The ionisation energy, electron affinity and minimum direct gap of 9 films with (100) faces that contain selenium were calculated with r2SCAN, using VASP, and are given in the table. All structures had been relaxed with PBE before these calculations.

```
crystal           crystal structure    film  ionisation energy (eV)  electron affinity (eV)  minimum direct gap (eV)
Cd3Se2S(100)                   Imm2   8.6 Å                     6.1                    4.28                    1.835
Bi2Se3(100)                    Pnma   5.8 Å                     5.7                    4.45                    1.540
Cd3TeSeS(100)                  Imm2   6.6 Å                     5.6                    4.03                    1.581
Sn2SeS(100)                  Pmn2_1   8.2 Å                     5.3                    4.09                    1.248
Pd2TeSe3(100)                  P2_1   6.1 Å                     5.3                    4.38                    1.115
Pb3TeSe2(100)                  Immm  12.8 Å                     4.7                    3.42                    1.335
Sc2GeTe2Se2(100)               Imm2   8.6 Å                     4.7                    4.04                    0.692
SnPb4Se5(100)                I4/mmm   8.8 Å                     4.7                    3.58                    1.133
SnPbSe2(100)                 P4/nmm   6.5 Å                     4.6                    3.97                    1.070
```

The minimum direct gap of Cd3Se2S(100), 1.835 eV, is the largest in the table. That of Sc2GeTe2Se2(100), 0.692 eV, is the smallest. A larger minimum direct gap generally goes with a higher ionisation energy here, though not in every case. Compare Pb3TeSe2(100) and Pd2TeSe3(100). Pb3TeSe2(100) has a larger minimum direct gap (1.335 eV vs 1.115 eV), but its ionisation energy is lower: 4.7 eV vs 5.3 eV.